This table shows the maximum atomic spin moment, electron affinity and ionisation energy of 7 films that contain iron. None of the values is measured: all were calculated in Quantum ESPRESSO with PBE.

| crystal | crystal structure | film | max. spin moment of an atom (μB) | electron affinity (eV) | ionisation energy (eV) |
|---|---|---|---|---|---|
| SrFe2As2(101) | I4/mmm | 3.8 Å | 1.948 | 4.3 | 4.4 |
| KFeSe2(001) | C2/c | 5.2 Å | 2.395 | 4.6 | 4.6 |
| FeH4Cl2O2(110) | C2/m | 17.3 Å | 3.345 | 4.0 | 4.1 |
| AlFeF5(100) | Immm | 5.4 Å | 3.321 | 4.6 | 4.6 |
| Rb2LiFeF6(11-20) | P-3m1 | 9.1 Å | 3.908 | 4.9 | 5.8 |
| NaFeO2(11-20) | R-3m | 9.2 Å | 3.580 | 3.3 | 3.5 |
| Cs2TlFeF6(110) | Fm-3m | 13.3 Å | 3.861 | 4.2 | 5.4 |

- If we compare the ionisation energy with the electron affinity, we see a general tendency for a higher ionisation energy to come with a larger electron affinity.
- We should not read too much into this tendency. For Cs2TlFeF6(110) the ionisation energy is 5.4 eV and for KFeSe2(001) it is 4.6 eV, so Cs2TlFeF6(110) has the higher ionisation energy. Its electron affinity, however, is smaller, at 4.2 eV against 4.6 eV.
- If we take the 3 crystals that contain fluorine, their mean electron affinity is 4.6 eV. For the remaining crystals it is 4.0 eV.